**Volume per atom and density of crystals of space group P-6m2**

Below are 10 crystals of space group P-6m2 with their volume per atom and density. The values come from PBEsol calculations run in VASP 6.6.1. The mean atomic mass is not a calculated result. It follows from the chemical formula.

```json
[
  {"crystal": "Ca2PBr", "mean atomic mass (u)": 47.76, "volume per atom (Å³)": 30.716, "density (g/cm³)": 2.58},
  {"crystal": "Na4SrSeC", "mean atomic mass (u)": 38.65, "volume per atom (Å³)": 24.277, "density (g/cm³)": 2.64},
  {"crystal": "BiSbS4", "mean atomic mass (u)": 76.50, "volume per atom (Å³)": 22.426, "density (g/cm³)": 5.66},
  {"crystal": "Zr3Hf2Ga", "mean atomic mass (u)": 116.73, "volume per atom (Å³)": 21.216, "density (g/cm³)": 9.14},
  {"crystal": "Y2AlP3", "mean atomic mass (u)": 49.62, "volume per atom (Å³)": 20.434, "density (g/cm³)": 4.03},
  {"crystal": "ScVInC", "mean atomic mass (u)": 55.68, "volume per atom (Å³)": 15.048, "density (g/cm³)": 6.14},
  {"crystal": "Be4CuAs3", "mean atomic mass (u)": 40.55, "volume per atom (Å³)": 14.341, "density (g/cm³)": 4.69},
  {"crystal": "Ta2NbN3", "mean atomic mass (u)": 82.80, "volume per atom (Å³)": 10.653, "density (g/cm³)": 12.91},
  {"crystal": "W4MoN5", "mean atomic mass (u)": 90.13, "volume per atom (Å³)": 10.074, "density (g/cm³)": 14.86},
  {"crystal": "MoBC", "mean atomic mass (u)": 39.59, "volume per atom (Å³)": 8.420, "density (g/cm³)": 7.81}
]
```

- As a rule here, the volume per atom is smaller in crystals whose density is higher.
- Compare Zr3Hf2Ga with Be4CuAs3. With 9.14 g/cm³ against 4.69 g/cm³, Zr3Hf2Ga has the higher density. Its volume per atom, however, is larger, at 21.216 Å³ against 14.341 Å³.
- The higher density of Zr3Hf2Ga comes from the mass of its atoms. They average 116.73 u, compared with 40.55 u for Be4CuAs3, and this outweighs the larger volume per atom of Zr3Hf2Ga.
- Among these crystals, W4MoN5 has the highest density (14.86 g/cm³) and Ca2PBr the lowest density (2.58 g/cm³).